**Calculated lattice parameter a and shear modulus for crystals with the zinc-blende structure**

Calculated with WC in SIESTA: lattice parameter a and shear modulus for 17 crystals with the zinc-blende structure.

| crystal | a (Å) | shear modulus (GPa) |
|---|---|---|
| BeO | 3.81 | 160 |
| SiC | 4.38 | 189 |
| MgO | 4.61 | 41 |
| BAs | 4.81 | 118 |
| HfC | 5.00 | 23 |
| InN | 5.03 | 48 |
| SnC | 5.08 | 84 |
| GaP | 5.47 | 54 |
| SiGe | 5.58 | 58 |
| AlAs | 5.71 | 39 |
| InP | 5.92 | 32 |
| CdSe | 6.06 | 15 |
| GeSn | 6.16 | 30 |
| HgSe | 6.20 | 11 |
| CdTe | 6.50 | 13 |
| InSb | 6.55 | 21 |
| InBi | 6.75 | 14 |

A larger lattice parameter a generally goes with a lower shear modulus here, though not in every case. SnC and MgO go against this: SnC has the larger lattice parameter a (5.08 Å against 4.61 Å) but the higher shear modulus (84 GPa against 41 GPa). SiGe is another exception: its lattice parameter a is larger than that of HfC (5.58 Å against 5.00 Å), yet its shear modulus is higher (58 GPa against 23 GPa).